### Values of mean nearest-neighbour distance and band gap calculated for crystals that contain magnesium

Below are the mean nearest-neighbour distance and band gap of 9 crystals that contain magnesium, obtained from HSE06 calculations in VASP 6.6.1. The mean atomic mass is independent of the calculations, being determined by the formula.

\begin{tabular}{lrrrr}
\hline
crystal & structure & mean nearest-neighbour distance (Å) & mean atomic mass (u) & band gap (eV) \\
\hline
Mg3CdTe4 & P-43m & 2.802 & 86.97 & 2.7 \\
MgTe & zinc blende & 2.797 & 75.95 & 3.3 \\
MgTe & P4\_2/mnm & 2.779 & 75.95 & 3.3 \\
Mg4SiGe & P4/mmm & 2.747 & 32.99 & 0.4 \\
Mg2TeS & Cm & 2.546 & 52.07 & 2.8 \\
Mg2AlCuSe4 & I-42m & 2.449 & 56.88 & 2.7 \\
Mg2SiPbP4 & I-4 & 2.367 & 50.97 & 1.6 \\
Mg2AsP7 & P1 & 2.274 & 34.04 & 1.1 \\
MgZnO2 & P4/nmm & 2.103 & 30.42 & 3.8 \\
\hline
\end{tabular}

The smallest mean nearest-neighbour distance, 2.103 Å, belongs to MgZnO2, and the largest, 2.802 Å, to Mg3CdTe4. Crystals with a higher mean atomic mass tend to have a larger mean nearest-neighbour distance as well. Compared with Mg4SiGe, Mg2AlCuSe4 has a higher mean atomic mass (56.88 u against 32.99 u) but a smaller mean nearest-neighbour distance (2.449 Å against 2.747 Å), contrary to the trend.